The following table gives the electron affinity, ionisation energy and band gap for 11 films with (010) faces. Every entry is the result of an r2SCAN calculation performed with VASP. Before these calculations, I relaxed the structures with a different method, LDA.

| crystal | crystal structure | film | electron affinity (eV) | ionisation energy (eV) | band gap (eV) |
|---|---|---|---|---|---|
| AlGa4As5(010) | Cm | 6.0 Å | 4.88 | 5.288 | 0.41 |
| Ta2O5(010) | Cmmm | 19.3 Å | 4.47 | 5.839 | 1.37 |
| TiO2(010) | Pnma | 9.2 Å | 4.13 | 7.664 | 3.54 |
| BiSeI(010) | Pnma | 8.4 Å | 4.09 | 6.092 | 2.00 |
| Sb4Te3S3(010) | C2/m | 8.1 Å | 4.01 | 5.005 | 1.00 |
| GaIn2AsP2(010) | Imm2 | 18.3 Å | 3.83 | 5.171 | 1.34 |
| CdSb(010) | Pbca | 8.2 Å | 3.75 | 4.632 | 0.89 |
| GeSnS2(010) | Cm | 3.9 Å | 3.71 | 5.077 | 1.36 |
| GaAl3As4(010) | Cm | 4.0 Å | 3.65 | 5.924 | 2.27 |
| Sc2AlIn3N6(010) | C2/m | 14.3 Å | 3.21 | 4.026 | 0.82 |
| MgZn2S3(010) | – | 12 Å, S at the surface | 2.94 | 6.227 | 3.29 |

By and large, ionisation energy and band gap move in the same direction in this table. I note an exception in AlGa4As5(010) and Sb4Te3S3(010). Although AlGa4As5(010) has a higher ionisation energy (5.288 eV) than Sb4Te3S3(010) (5.005 eV), its band gap of 0.41 eV is smaller than the 1.00 eV found for Sb4Te3S3(010). No crystal in the table exceeds TiO2(010) in ionisation energy (7.664 eV), and none falls below Sc2AlIn3N6(010) (4.026 eV).